Calculated mean nearest-neighbour distance and minimum direct gap of single layers that contain selenium

Calculations with PBE+D4 in VASP 6.6.1 yield the mean nearest-neighbour distance and minimum direct gap of the 10 single layers that contain selenium in the table.

| crystal | mean nearest-neighbour distance (Å) | minimum direct gap (eV) |
|---|---|---|
| Sb2Te2Se | 2.94 | 0.89 |
| InSe | 2.66 | 1.72 |
| Bi2Se2S | 2.87 | 1.28 |
| GaInSe3 | 2.50 | 0.48 |
| In2TeSe | 2.75 | 1.15 |
| GaInSeS | 2.51 | 1.31 |
| Sb2TeSe2 | 2.87 | 1.02 |
| Sb2Se3 | 2.83 | 0.89 |
| BiSbSe3 | 2.86 | 1.08 |
| Bi2Se3 | 2.90 | 1.30 |

Across these crystals, the mean nearest-neighbour distance gives no clear indication of the minimum direct gap. The mean nearest-neighbour distance hardly separates GaInSe3 from GaInSeS, at 2.50 Å and 2.51 Å, while the minimum direct gap does, at 0.48 eV and 1.31 eV. The mean nearest-neighbour distance ranges from 2.50 Å for GaInSe3 to 2.94 Å for Sb2Te2Se.